The table lists the calculated electron affinity, ionisation energy and band gap of 12 films with (001) faces, obtained with revTPSS in VASP. Structural relaxation was carried out beforehand with PBEsol.

```
crystal           crystal structure                    film  electron affinity (eV)  ionisation energy (eV)  band gap (eV)
GeO2(001)                    rutile                   7.2 Å                     6.3                   7.054          0.782
SnO2(001)                    rutile                   4.8 Å                     5.5                   6.239          0.690
ZnSn2O5(001)                   Cmcm                  15.4 Å                     5.5                   6.447          0.935
Ta3In3Se4O8(001)                  –  8 Å, Se at the surface                     5.5                   5.965          0.504
SnS2(001)                     Fd-3m                   5.2 Å                     4.4                   5.976          1.557
ZrHfO4(001)                  P2_1/c                   8.0 Å                     2.7                   6.339          3.608
HfO2(001)                    rutile                   4.8 Å                     1.9                   4.685          2.787
CaBr2(001)                     Pnnm                  10.8 Å                     1.7                   6.521          4.799
Ba2ZnO3(001)                   C2/c                  18.7 Å                     1.4                   4.082          2.636
CaF2(001)                      Pnma                  13.9 Å                     0.9                   7.682          6.792
LiCl(001)                 rock salt                  12.7 Å                     0.9                   7.115          6.228
Ba2HfO4(001)                 I4/mmm                  13.3 Å                     0.7                   3.713          2.981
```

Of all entries, GeO2(001) has the largest electron affinity and Ba2HfO4(001) the smallest electron affinity, with 6.3 eV and 0.7 eV. Where the band gap is larger, the electron affinity is mostly smaller. Against this tendency, ZrHfO4(001) has a larger band gap than Ba2ZnO3(001) (3.608 eV and 2.636 eV) and still a larger electron affinity (2.7 eV and 1.4 eV). The mean electron affinity is 5.1 eV for the 3 crystals that contain tin and 2.4 eV for the others.